**Results for crystals of two elements: formation energy and density of states near the Fermi level**

Listed in the table are the formation energy and density of states near the Fermi level of 11 crystals of two elements, computed with PBEsol using the VASP 6.6.1 code. Unlike the other columns, the mean atomic mass needs no calculation of this kind, since it is fixed by the formula.

| crystal | mean atomic mass (u) | formation energy (eV/atom) | DOS within 0.2 eV of the Fermi level (states/eV per atom) |
|---|---|---|---|
| Ca2Si (P6_3/mmc) | 36.08 | -0.4500 | 0.091 |
| Cu3Ge (Pmmn) | 65.82 | -0.0397 | 0.274 |
| InAu4 (P-6m2) | 180.54 | 0.0242 | 0.287 |
| Al2Cu (P4/mmm) | 39.17 | -0.0299 | 0.294 |
| Al2Cu (Pmmm) | 39.17 | -0.0716 | 0.302 |
| HfSi2 (Fddd) | 78.22 | -0.6163 | 0.306 |
| MgAl2 (cubic Laves) | 26.09 | -0.0053 | 0.363 |
| WN (rock salt) | 98.92 | 0.1050 | 0.630 |
| W3Mo4 (R-3m) | 133.62 | 0.3969 | 0.777 |
| RuRe (R-3m) | 143.64 | 0.0550 | 0.978 |
| TaAs (zinc blende) | 127.94 | 0.5869 | 1.125 |

Crystals with a higher density of states near the Fermi level tend to have a higher formation energy as well, although the trend is not strict. Look at HfSi2 and Cu3Ge to see that the rule is not strict: HfSi2 has a higher density of states near the Fermi level (0.306 states/eV per atom against 0.274 states/eV per atom), but a lower formation energy (-0.6163 eV/atom against -0.0397 eV/atom). Al2Cu (Pmmm) and InAu4 likewise do not follow this pattern. With 0.302 states/eV per atom, Al2Cu (Pmmm) has a higher density of states near the Fermi level than InAu4, which has 0.287 states/eV per atom, but the formation energy of Al2Cu (Pmmm) (-0.0716 eV/atom) is lower than that of InAu4 (0.0242 eV/atom). At one end of the range is TaAs, whose formation energy is highest in the table at 0.5869 eV/atom, and at the other end is HfSi2, whose formation energy is lowest, at -0.6163 eV/atom. Al2Cu (Pmmm) and HfSi2 have nearly the same density of states near the Fermi level, 0.302 states/eV per atom and 0.306 states/eV per atom, but clearly different values of formation energy: -0.0716 eV/atom and -0.6163 eV/atom.